The volume per atom and formation energy of 10 crystals of four elements follow. They were calculated with VASP, using PBEsol. The mean atomic mass is not a calculated result. It follows from the formula.

| crystal | structure | volume per atom (Å³) | formation energy (eV/atom) | mean atomic mass (u) |
|---|---|---|---|---|
| Mg2AlAuTe4 | I-42m | 31.34 | -0.5154 | 97.9 |
| CsTlSnCl6 | F-43m | 28.62 | -1.3163 | 74.3 |
| GaIn4Sb3As2 | Cm | 30.75 | -0.1193 | 104.4 |
| AlGa3In2Sb6 | Pmm2 | 30.68 | -0.0873 | 99.7 |
| Mg2Cd2Te3Se | Pmmm | 25.33 | -0.5999 | 91.9 |
| Cu4SeSO2 | P2_1 | 14.15 | -0.3291 | 49.7 |
| Lu2YTiO6 | R32 | 13.22 | -3.3023 | 58.3 |
| Ga2In4As3P3 | Cm | 24.88 | -0.2246 | 76.4 |
| AlGaAg2O4 | P-6m2 | 11.44 | -1.6873 | 47.1 |
| Ti2Ni2SiGe | P2_1/m | 13.16 | -0.8318 | 52.3 |

As a rule, the formation energy is higher where the mean atomic mass is higher. The rule is not strict. Not every pair fits. For CsTlSnCl6 the mean atomic mass is 74.3 u and the formation energy is -1.3163 eV/atom. For Cu4SeSO2 they are 49.7 u and -0.3291 eV/atom. The formation energy of CsTlSnCl6 is lower, although its mean atomic mass is higher. Mg2AlAuTe4 and Ga2In4As3P3 form a further exception. With 97.9 u, Mg2AlAuTe4 has a higher mean atomic mass than Ga2In4As3P3 with 76.4 u. But the formation energy of Mg2AlAuTe4 is lower: -0.5154 eV/atom for Mg2AlAuTe4, -0.2246 eV/atom for Ga2In4As3P3. Of all entries, AlGa3In2Sb6 has the highest formation energy: -0.0873 eV/atom. At the other end is Lu2YTiO6, with -3.3023 eV/atom.